### Calculated volume per atom, formation energy and maximum atomic spin moment of crystals that contain nickel

For 19 crystals that contain nickel, the table gives the volume per atom, formation energy and maximum atomic spin moment as calculated with PBE. The calculations were run in VASP. Unlike the other columns, the mean atomic mass needs no calculation, since it is fixed by the formula alone.

```
crystal       structure  volume per atom (Å³)  formation energy (eV/atom)  mean atomic mass (u)  max. spin moment of an atom (μB)
Na2VNiO4           C2/m                  10.5                      -1.700                    27                               1.5
BaNiAs            P2_13                  23.6                      -0.753                    90                               0.0
Nb4NiSi3         I4/mcm                  15.2                      -0.632                    64                               0.0
Al2CoNi              Pm                  11.9                      -0.621                    43                               0.5
LaNi9Si2       I4_1/amd                  12.6                      -0.465                    60                               0.0
Ni9Si4B2          I-42m                  10.4                      -0.464                    44                               0.0
MgNi6Ge6         P6/mmm                  13.6                      -0.259                    62                               0.0
GaFeNi3Ge3       Pmc2_1                  13.7                      -0.259                    65                               1.2
K5NiP2         P6_3/mmc                  31.8                      -0.249                    40                               0.6
Ta6Ga16Ni6Pd      Fm-3m                  14.7                      -0.228                    92                               0.0
TiNiGe3            Cmmm                  16.5                      -0.161                    65                               0.0
Mn20Ni3C6           R3m                   9.7                      -0.034                    46                               2.9
FeCoNi8PdPt          Pm                  11.8                      -0.026                    74                               2.9
Li2CdNi11Bi7         Pm                  17.6                       0.050                   106                               0.0
Co2NiPd            Pmmm                  12.2                       0.056                    71                               1.8
Ni3Ir              R-3m                  12.2                       0.063                    92                               0.7
Ni3Au2Pd2Pt        Fmm2                  14.6                       0.083                   122                               0.7
CoNi3Pt8          Pm-3m                  16.0                       0.214                   150                               2.0
Ni6Cu3Pt3C5       P-62m                  10.3                       0.449                    70                               0.0
```

At 0.449 eV/atom, the formation energy of Ni6Cu3Pt3C5 is the highest in this set, while Na2VNiO4 has the lowest formation energy, -1.700 eV/atom. As a general tendency, the formation energy and the mean atomic mass rise together: crystals whose formation energy is higher usually have a higher mean atomic mass. One exception is Mn20Ni3C6 compared with BaNiAs: its formation energy is higher, -0.034 eV/atom against -0.753 eV/atom, but its mean atomic mass of 46 u is lower than the 90 u of BaNiAs. The comparison of K5NiP2 with Nb4NiSi3 gives a further exception. Although K5NiP2 reaches a higher formation energy of -0.249 eV/atom, compared with -0.632 eV/atom for Nb4NiSi3, its mean atomic mass (40 u) is lower than that of Nb4NiSi3 (64 u). Among the crystals, 4 contain platinum. Their mean formation energy is 0.180 eV/atom, compared with -0.377 eV/atom for the remaining ones. The calculations describe the crystals as given, but they do not establish that all of them can be made. Some have so far existed only on paper.